Using PBEsol in Quantum ESPRESSO 7.5, the band gaps were calculated for 13 crystals that contain germanium, and these values make up the table below. For the structures, I used geometries that had been relaxed earlier with r2SCAN. Unlike the other columns, the mean atomic mass was not calculated but taken from the formula of each crystal.

| crystal | mean atomic mass (u) | band gap (eV) |
|---|---|---|
| SiGe3O8 (Cmmm) | 31 | 2.369 |
| Zr3GeO8 (Pmmm) | 40 | 1.352 |
| In2SiGeO7 (Cm) | 40 | 2.462 |
| ZrHfSiGeO8 (I-4) | 42 | 4.286 |
| ZrSi5Ge4C2 (Cm) | 46 | 0.000 |
| GeSn3O8 (Pmmm) | 46 | 0.799 |
| ZnGeP2 (I-42d) | 50 | 1.113 |
| SiGe3 (R3m) | 61 | 0.293 |
| Ge8Se5S3 (C2/m) | 67 | 0.000 |
| Nb2GeC (R-3m) | 68 | 0.000 |
| Si3Ge2Sn3PbC3 (Cm) | 69 | 0.000 |
| Ge2Sb2Te3S2 (Cm) | 93 | 0.264 |
| PtRuSiGe (P2_1) | 99 | 0.000 |

Crystals with a higher mean atomic mass tend to have a smaller band gap, although this is a general tendency and not a strict rule. Ge2Sb2Te3S2 does not follow this trend, however: its mean atomic mass is higher than that of ZrSi5Ge4C2 (93 u against 46 u), yet its band gap, 0.264 eV, is larger than the 0.000 eV of ZrSi5Ge4C2. The same kind of deviation also appears for ZrHfSiGeO8 and SiGe3O8. Although ZrHfSiGeO8 has the higher mean atomic mass, with 42 u compared to 31 u for SiGe3O8, its band gap is larger, at 4.286 eV against 2.369 eV.